## Films that contain nitrogen: surface energy and mean nearest-neighbour distance

With SevenNet-l3i5 in SevenNet 0.13.0, the surface energy and mean nearest-neighbour distance were calculated for 13 films that contain nitrogen. The table collects the results.

| crystal | crystal structure | film | surface energy (J/m²) | mean nearest-neighbour distance (Å) |
|---|---|---|---|---|
| ZnSiN2(11-20) | R3m | 9.2 Å | 1.0 | 1.7739 |
| MnCoN2(11-20) | R3m | 6.0 Å | 1.1 | 1.7830 |
| SiGeSnN4(010) | P2_1/m | 4.7 Å | 1.8 | 1.7931 |
| MgSiN2(100) | Pna2_1 | 13.3 Å | 1.9 | 1.8031 |
| AlN(110) | rock salt | 21.5 Å | 3.0 | 1.9922 |
| CrMo3N4(10-10) | P-3m1 | 4.9 Å | 1.1 | 2.0177 |
| Nb3CN2(11-20) | P-6m2 | 6.0 Å | 2.7 | 2.1269 |
| ZrHfN(100) | Pmn2_1 | 4.9 Å | 1.5 | 2.1450 |
| TaNbN2(100) | Imm2 | 7.4 Å | 2.7 | 2.1497 |
| ScN(110) | rock salt | 8.0 Å | 2.6 | 2.1683 |
| Hf4CN(100) | Cmmm | 15.2 Å | 1.5 | 2.2263 |
| InN(001) | rock salt | 7.0 Å | 0.6 | 2.3150 |
| YScN2(110) | P4/mmm | 21.3 Å | 0.8 | 2.3172 |

Between mean nearest-neighbour distance and surface energy there is no evident trend across the listed crystals.